**Crystals that contain barium: band gaps**

The table holds calculated band gaps of 12 crystals that contain barium. Method: LDA+U. Program: Quantum ESPRESSO. The structures used here come from a relaxation with PBEsol. That step came first. Unlike the other values, the mean atomic mass is fixed by the formula.

```
crystal            structure  band gap (eV)  mean atomic mass (u)
BaTi2O5                   C2          2.352                 39.13
BaSrPb2O6               Imm2          0.383                 73.53
BaSrTi2O6               I4mm          2.230                 41.67
BaSrHfTiO6               I-4          2.701                 54.73
BaTiO3      cubic perovskite          2.154                 46.64
BaSrZrTiO6              Pmm2          2.431                 46.00
Ba3HfTi2O9             P-3m1          2.347                 55.35
Ba3Hf2TiO9             P-3m1          2.769                 64.06
BaSrHfTiO6              Pmmm          2.526                 54.73
BaCaTi2O6               P4mm          2.185                 36.91
BaZr2O5                 C2/m          3.089                 49.97
Ba2ZrTiO6             P4/mmm          2.143                 50.97
```

Sorting by mean atomic mass gives no clear order in the band gap.